Calculated density and mean nearest-neighbour distance of crystals of space group P2/m that contain tin

The values in this table are calculated density and mean nearest-neighbour distance for 7 crystals of space group P2/m that contain tin, obtained with PBE as implemented in VASP. The mean atomic mass is not a calculated result but follows from the formula.

\begin{tabular}{lrrr}
\hline
crystal & mean atomic mass (u) & density (g/cm³) & mean nearest-neighbour distance (Å) \\
\hline
SnPbP2 & 97.0 & 5.66 & 2.449 \\
Cu4SiSnO8 & 37.8 & 5.87 & 1.909 \\
Zr2HfSnTe8 & 125.0 & 6.19 & 2.903 \\
HfSn3O8 & 55.2 & 7.25 & 2.092 \\
Ni3CuAg3AuSn4 & 102.9 & 9.51 & 2.642 \\
CuAgAu2Sn4 & 130.0 & 9.54 & 2.777 \\
LaAlAu3Sn & 145.9 & 11.06 & 2.845 \\
\hline
\end{tabular}

The mean nearest-neighbour distance is largest for Zr2HfSnTe8 (2.903 Å) and smallest for Cu4SiSnO8 (1.909 Å). Where the mean atomic mass is higher, the mean nearest-neighbour distance is mostly larger too. The tendency does not hold for CuAgAu2Sn4 and Zr2HfSnTe8. Although the mean atomic mass of CuAgAu2Sn4, 130.0 u, is higher than that of Zr2HfSnTe8, 125.0 u, its mean nearest-neighbour distance of 2.777 Å is smaller than the 2.903 Å of Zr2HfSnTe8. PBE usually gives volumes slightly larger than measured, and therefore densities slightly too low. Calculations of this kind do not show whether all of these crystals can be made. Some exist only on paper.